# Table of band gap, density, lattice thermal conductivity at 300 K and minimum optical phonon frequency for crystals that contain arsenic

Calculated quantities: band gap, density, lattice thermal conductivity at 300 K and minimum optical phonon frequency. Set: 8 crystals that contain arsenic. Method: r2SCAN. Program: unnamed code.

```json
[
  {"crystal": "Ga3AlAs4", "structure": "Amm2", "band gap (eV)": 1.2, "density (g/cm³)": 4.88, "lattice thermal conductivity at 300 K (W/(m K))": 34.90, "min. optical phonon at Γ (cm⁻¹)": 63.8},
  {"crystal": "In2AsP", "structure": "I-42d", "band gap (eV)": 0.5, "density (g/cm³)": 5.14, "lattice thermal conductivity at 300 K (W/(m K))": 39.52, "min. optical phonon at Γ (cm⁻¹)": 59.7},
  {"crystal": "Al2In3As5", "structure": "I-4m2", "band gap (eV)": 0.9, "density (g/cm³)": 4.92, "lattice thermal conductivity at 300 K (W/(m K))": 15.83, "min. optical phonon at Γ (cm⁻¹)": 47.6},
  {"crystal": "CdSnAs2", "structure": "I-42d", "band gap (eV)": 0.0, "density (g/cm³)": 5.57, "lattice thermal conductivity at 300 K (W/(m K))": 9.13, "min. optical phonon at Γ (cm⁻¹)": 44.5},
  {"crystal": "Ga6As5P", "structure": "P3m1", "band gap (eV)": 1.0, "density (g/cm³)": 5.11, "lattice thermal conductivity at 300 K (W/(m K))": 31.64, "min. optical phonon at Γ (cm⁻¹)": 41.0},
  {"crystal": "Ga5Sb4As", "structure": "R3m", "band gap (eV)": 0.0, "density (g/cm³)": 5.47, "lattice thermal conductivity at 300 K (W/(m K))": 20.98, "min. optical phonon at Γ (cm⁻¹)": 36.0},
  {"crystal": "GaInSbAs", "structure": "Pmc2_1", "band gap (eV)": 0.0, "density (g/cm³)": 5.53, "lattice thermal conductivity at 300 K (W/(m K))": 12.78, "min. optical phonon at Γ (cm⁻¹)": 35.1},
  {"crystal": "In5Sb4As", "structure": "R3m", "band gap (eV)": 0.0, "density (g/cm³)": 5.57, "lattice thermal conductivity at 300 K (W/(m K))": 11.29, "min. optical phonon at Γ (cm⁻¹)": 26.5}
]
```

Crystals with a larger band gap mostly have a lower density. Compare Ga6As5P (band gap 1.0 eV, density 5.11 g/cm³) with Al2In3As5 (band gap 0.9 eV, density 4.92 g/cm³). Here the crystal with the larger band gap has the higher density.